### Crystals of three elements: formation energy, net spin moment per atom and mean nearest-neighbour distance

The table below lists 13 crystals of three elements with their formation energy, net spin moment per atom and mean nearest-neighbour distance. All values were calculated with PBE in VASP 6.6.1.

| crystal | structure | formation energy (eV/atom) | net moment per atom (μB) | mean nearest-neighbour distance (Å) |
|---|---|---|---|---|
| Ni2SiO4 | spinel | -1.527 | 0.57 | 1.7899 |
| Mn4CoNi5 | P4/mmm | 0.003 | 2.01 | 2.5060 |
| VWO4 | Pmma | -1.989 | 0.22 | 1.8711 |
| Cs6Cr2O5 | Cm | -1.263 | 0.31 | 2.3943 |
| MnCdTe2 | P-4m2 | -0.305 | 0.00 | 2.7564 |
| Mn2CoNi | P4/mmm | -0.043 | 2.21 | 2.4984 |
| V4AlC3 | P6_3/mmc | -0.509 | 0.00 | 2.1222 |
| MnWF6 | R-3 | -2.352 | 0.38 | 2.0035 |
| BaCrO2 | P4/mmm | -2.035 | 0.00 | 2.2005 |
| Fe4Co3Ni | P4/mmm | -0.024 | 2.14 | 2.4581 |
| Co3Cu5Ru2 | P-6m2 | 0.104 | 0.38 | 2.5463 |
| YMn2Sb2 | P-3m1 | -0.224 | 1.61 | 2.7929 |
| FeCoPd | P3m1 | 0.075 | 1.61 | 2.4978 |

The highest formation energy in the table belongs to Co3Cu5Ru2 (0.104 eV/atom). The lowest formation energy belongs to MnWF6 (-2.352 eV/atom). Crystals with a larger mean nearest-neighbour distance tend to have a higher formation energy as well, though not in every case. The tendency does not hold for MnCdTe2 and FeCoPd. The mean nearest-neighbour distance of MnCdTe2 is 2.7564 Å and that of FeCoPd is 2.4978 Å, but the formation energy of MnCdTe2 (-0.305 eV/atom) is lower than that of FeCoPd (0.075 eV/atom). Another exception is YMn2Sb2: it has a larger mean nearest-neighbour distance than Mn4CoNi5 (2.7929 Å versus 2.5060 Å), but its formation energy is lower (-0.224 eV/atom versus 0.003 eV/atom). The 4 crystals that contain oxygen have a mean formation energy of -1.704 eV/atom. For the others the mean is -0.364 eV/atom.